# The formation energy and maximum atomic spin moment of crystals that contain chlorine

For this report, the formation energy and maximum atomic spin moment of 7 crystals that contain chlorine were calculated with PBEsol using VASP 6.6.1, and the results are collected in the following table. The mean atomic mass is included for comparison, and it is obtained from the chemical formula rather than from the calculations.

| crystal | formation energy (eV/atom) | mean atomic mass (u) | max. spin moment of an atom (μB) |
|---|---|---|---|
| Ba4Co2P3Cl3 (C2/m) | -1.150 | 72 | 1.3 |
| Cs3NiCl5 (I4/mcm) | -1.542 | 71 | 1.4 |
| Cs4MoPbCl12 (R-3m) | -1.460 | 70 | 1.5 |
| Eu4ClF7 (P-43m) | -3.546 | 65 | 6.7 |
| LiGaNiCl6 (P-31c) | -1.039 | 39 | 1.4 |
| Li2CoCl4 (Cmmm) | -1.305 | 31 | 2.5 |
| CrH12IN4Cl2 (C2/m) | -0.660 | 16 | 2.8 |

There is a tendency in the table for a larger maximum atomic spin moment to go together with a lower mean atomic mass, even if not every crystal fits it. Not all crystals fit this pattern, as the case of Eu4ClF7 and Li2CoCl4 shows: the maximum atomic spin moment of Eu4ClF7 is larger (6.7 μB against 2.5 μB), while its mean atomic mass is higher (65 u against 31 u). Of all the crystals in the table, Eu4ClF7 has the largest maximum atomic spin moment at 6.7 μB, while Ba4Co2P3Cl3 has the smallest maximum atomic spin moment at 1.3 μB.